## Table of basal-plane Drude plasma energy, formation energy and density for crystals of two elements

This table holds calculated basal-plane Drude plasma energy, formation energy and density for 10 crystals of two elements. I ran the calculations in VASP at the PBEsol level. Unlike the other columns, the mean atomic mass comes from the formula, not from the calculations.

| crystal | structure | basal-plane Drude plasma energy (eV) | formation energy (eV/atom) | density (g/cm³) | mean atomic mass (u) |
|---|---|---|---|---|---|
| Ti2Cu | I4/mmm | 3.61 | -0.121 | 5.94 | 53.1 |
| V3Pd2 | I4/mmm | 5.05 | -0.219 | 8.93 | 73.1 |
| NiAg2 | I4/mmm | 5.79 | 0.179 | 10.49 | 91.5 |
| LaSi2 | I4/mmm | 4.96 | -0.250 | 4.41 | 65.0 |
| MoB | WC type | 6.41 | 0.037 | 7.94 | 53.4 |
| Ta2Ge | CdI2 type | 4.14 | 0.055 | 13.57 | 144.8 |
| NiPt | P-3m1 | 6.74 | 0.055 | 16.09 | 126.9 |
| Pt3Mo | I4/mmm | 5.84 | -0.299 | 18.96 | 170.3 |
| CrAl2 | P6/mmm | 3.89 | 0.060 | 4.35 | 35.3 |
| W3Mo2 | R-3m | 7.90 | -0.007 | 15.84 | 148.7 |

In this table the highest basal-plane Drude plasma energy belongs to W3Mo2, with 7.90 eV, and the lowest basal-plane Drude plasma energy to Ti2Cu, with 3.61 eV. In most pairs of crystals, the one with the higher basal-plane Drude plasma energy also has the higher density. One deviation concerns MoB and Ta2Ge: with 6.41 eV against 4.14 eV, MoB has the higher basal-plane Drude plasma energy, yet its density, 7.94 g/cm³, is lower than the 13.57 g/cm³ of Ta2Ge. The crystals NiAg2 and Pt3Mo have nearly the same basal-plane Drude plasma energy (5.79 eV and 5.84 eV), but their density differs clearly: 10.49 g/cm³ against 18.96 g/cm³. Separating out the 3 crystals that contain molybdenum gives a mean basal-plane Drude plasma energy of 6.72 eV for them and 4.88 eV for the rest.